For 12 single layers that contain iodine, the band gap and mean nearest-neighbour distance were calculated with VASP 6.6.1 at the rev-vdW-DF2 level and are given in the table.

| crystal | band gap (eV) | mean nearest-neighbour distance (Å) |
|---|---|---|
| PbI2 | 2.5 | 3.25 |
| GeIBr | 2.3 | 2.90 |
| InI | 2.3 | 3.23 |
| CaSnI2F2 | 2.2 | 2.71 |
| CdSnI3Br | 1.8 | 2.96 |
| MnI2 | 0.9 | 2.89 |
| TiAsI | 0.8 | 2.63 |
| CoNiAsI | 0.0 | 2.33 |
| CrPI | 0.0 | 2.50 |
| MnBi2P2I2 | 0.0 | 2.89 |
| MnNiI2Cl2 | 0.0 | 2.56 |
| MoPI | 0.0 | 2.56 |

With 3.25 Å, PbI2 has the largest mean nearest-neighbour distance in the table, while CoNiAsI has the smallest, 2.33 Å. There is a tendency for the mean nearest-neighbour distance to be larger in crystals whose band gap is larger. One exception is TiAsI. Its band gap is larger than that of MnBi2P2I2 (0.8 eV against 0.0 eV), but its mean nearest-neighbour distance, 2.63 Å, is smaller than that of MnBi2P2I2, 2.89 Å.